### Shear modulus and elastic constant C44 in crystals that contain hydrogen

Calculations with PBE in CP2K give the shear modulus and elastic constant C44 of the 10 crystals that contain hydrogen shown in the table.

```
crystal         structure  shear modulus (GPa)  C44 (GPa)
LuH2             fluorite                 62.0         78
CaH2             fluorite                 32.2         29
ScH2             fluorite                 69.0         81
Ca2PbH6             P-3m1                 23.7         23
LaH2             fluorite                 33.9         49
LiCuHBr               R3m                  9.4          6
SrH2             fluorite                 25.8         25
BaLiH3   cubic perovskite                 40.4         42
LiSrH3   cubic perovskite                 47.0         45
CaH2               rutile                 13.1         22
```

ScH2 has the highest shear modulus in the table, at 69.0 GPa, and LiCuHBr the lowest, at 9.4 GPa. A higher shear modulus tends to go with a higher elastic constant C44. Although the shear modulus of BaLiH3 is higher than that of LaH2 (40.4 GPa against 33.9 GPa), its elastic constant C44 is lower (42 GPa against 49 GPa).